Crystals of space group P4/mmm compared by Poisson's ratio and Debye temperature

For 11 crystals of space group P4/mmm the table gives Poisson's ratio and Debye temperature. The numbers were calculated with PET-OMat-S, run in UPET.

| crystal | Poisson's ratio | elastic Debye temperature (K) |
|---|---|---|
| La2AlFeO6 | 0.1682 | 588 |
| TaMo2 | 0.3385 | 341 |
| TiAl6W | 0.2277 | 517 |
| CsLaSn2S6 | 0.3125 | 255 |
| ScHfCo2 | 0.2966 | 342 |
| Sr2MnFeO6 | 0.2184 | 578 |
| TiTa2Co9 | 0.2821 | 462 |
| Cr2Cu2C | 0.2513 | 508 |
| NaSmS2 | 0.2657 | 326 |
| TaVRh2 | 0.3230 | 366 |
| AlSnAsSe | 0.2550 | 303 |

The Poisson's ratio spans from La2AlFeO6, at 0.1682, to TaMo2, at 0.3385. Poisson's ratio and Debye temperature roughly move against each other: where the Poisson's ratio is higher, the Debye temperature is mostly lower. The trend fails for TaVRh2 and AlSnAsSe. TaVRh2 leads in Poisson's ratio, 0.3230 to 0.2550, and yet its Debye temperature of 366 K is higher than the 303 K of AlSnAsSe.